### Effective electron mass and minimum direct gap of crystals of four elements from calculation

The table lists the effective electron mass and minimum direct gap of 13 crystals of four elements, calculated with r2SCAN in GPAW. The geometries were taken from an earlier relaxation with PBEsol.

```
crystal      structure  electron mass (mₑ)  minimum direct gap (eV)
Na2BiSbO6           R3                0.64                    1.089
MgFePbH6         F-43m                0.85                    1.153
MgCd3Se2S2          Cm                0.16                    1.548
Ca2GaAgTe4       I-42m                0.22                    1.733
Al2AgAuS4       P222_1                0.22                    1.770
Li2NbBiO6           R3                0.69                    2.113
Cs2TeI3Cl3         R3m                0.48                    2.356
RbK3Na4Te4       P-43m                0.28                    2.597
AlGaCu2O4        P-3m1                0.56                    2.615
SrLi4Se2Cl2     P4/mmm                0.72                    3.413
AlGa2InO6           R3                0.27                    3.550
CsRbICl           P4mm                0.39                    4.780
CsKHfF6           P3m1                0.66                    8.186
```

Among these crystals, the effective electron mass is largest for MgFePbH6, at 0.85 mₑ, and smallest for MgCd3Se2S2, at 0.16 mₑ. The effective electron mass does not follow the minimum direct gap in any clear way here.